## Maximum shift of a host atom, defect formation energy and outward shift of the neighbours for a set of point defects in crystals that contain lanthanum

The table lists the maximum shift of a host atom, defect formation energy and outward shift of the neighbours of 16 point defects in crystals that contain lanthanum. All values were calculated with PET-OMat-S in UPET 0.3.1.

```
crystal    crystal structure                                                                             defect  max. shift of a host atom (Å)  defect formation energy (eV)  mean outward shift of neighbours (Å)
LaCo2B2               I4/mmm                                                La-on-Co antisite, cell of 25 atoms                           0.45                         6.419                                 0.430
LaCu7O12                Im-3                                  La-on-Cu antisite (4-fold site), cell of 40 atoms                           0.37                        −5.513                                 0.361
LaYAlGaO6                 R3                                                        Y vacancy, cell of 39 atoms                           0.29                        11.764                                 0.264
LaB4C2                  Amm2                                          B vacancy (5-fold site), cell of 27 atoms                           0.25                         0.644                                 0.067
LaZn2            cubic Laves                                                       Zn vacancy, cell of 23 atoms                           0.10                         1.274                                 0.065
La2O3                  P-3m1  O vacancy (4-fold site), −1% biaxial strain in the (0001) plane, cell of 29 atoms                           0.18                         0.712                                 0.061
LaFe4P12                Im-3                                                       Fe vacancy, cell of 33 atoms                           0.06                         4.357                                 0.052
LaNdTe6                    –                        Te vacancy (next to 2 Nd and 4 Te), sheet, cell of 31 atoms                           0.09                         0.537                                 0.048
La4Sb3                 I-43d                                                       Sb vacancy, cell of 27 atoms                           0.10                         0.843                                 0.044
Th3LaZn2                Fmm2                                                       Zn vacancy, cell of 23 atoms                           0.08                         1.261                                 0.034
LaSbTe                P4/nmm                                                       Sb vacancy, cell of 23 atoms                           0.06                         1.138                                 0.007
LaMn2Si2              I4/mmm                                                       Si vacancy, cell of 24 atoms                           0.18                         3.228                                −0.029
LaIrSi3                 I4mm                                                Ir-on-La antisite, cell of 25 atoms                           0.13                         4.410                                −0.031
La2Ir2I             P6_3/mmc                                                La-on-Ir antisite, cell of 30 atoms                           0.62                         2.227                                −0.135
CaLaSn              P6_3/mmc                                                       Ca vacancy, cell of 35 atoms                           0.34                         0.969                                −0.162
LaTlHg2              Heusler                                                       Tl vacancy, cell of 31 atoms                           0.17                         0.648                                −0.169
```

The largest outward shift of the neighbours in the table is that of the La-on-Co antisite in LaCo2B2, 0.430 Å. The smallest is that of the Tl vacancy in LaTlHg2, −0.169 Å. The maximum shift of a host atom and the outward shift of the neighbours show no clear relation in this table. The 3 crystals that contain oxygen have a mean outward shift of the neighbours of 0.229 Å. The others have a mean of 0.017 Å. The defects carry no charge. Their energies refer to atoms exchanged with the pure elements.